For 9 point defects in crystals that contain gallium, the distance to the site's neighbours and maximum gap near the Fermi level were computed with rev-vdW-DF2, using VASP 6.6.1. The results are given in the table.

| crystal | crystal structure | defect | mean distance to neighbours (Å) | max. gap near the Fermi level (eV) |
|---|---|---|---|---|
| Ga2In2Se3S | P3m1 | Mn-doped, cell of 32 atoms | 2.4257 | 0.244 |
| Ga4Se3S | P3m1 | 4.17% Hg | 2.6407 | 0.440 |
| Ga3InS4 | P3m1 | Te-doped, cell of 32 atoms | 2.6243 | 0.978 |
| GaS | P6_3/mmc | Se-doped, cell of 32 atoms | 2.4519 | 1.489 |
| Ga2SeS | R3m | As-doped, cell of 32 atoms | 2.4225 | 0.666 |
| Ga2AsBr | R3m | 25% S, −0.5% biaxial strain in the (0001) plane | 2.4337 | 0.957 |
| Ga3InSe3S | P3m1 | Si-doped, cell of 32 atoms | 2.3288 | 0.232 |
| GaBP2 | R3m | Si-doped, cell of 28 atoms | 2.2293 | 0.455 |
| Ga2In2Te3S | P3m1 | Cd-doped, cell of 32 atoms | 2.8050 | 0.266 |

The maximum gap near the Fermi level is largest for Se-doped GaS (1.489 eV) and smallest for Si-doped Ga3InSe3S (0.232 eV). The maximum gap near the Fermi level and the distance to the site's neighbours do not appear to be related in any clear way for these crystals.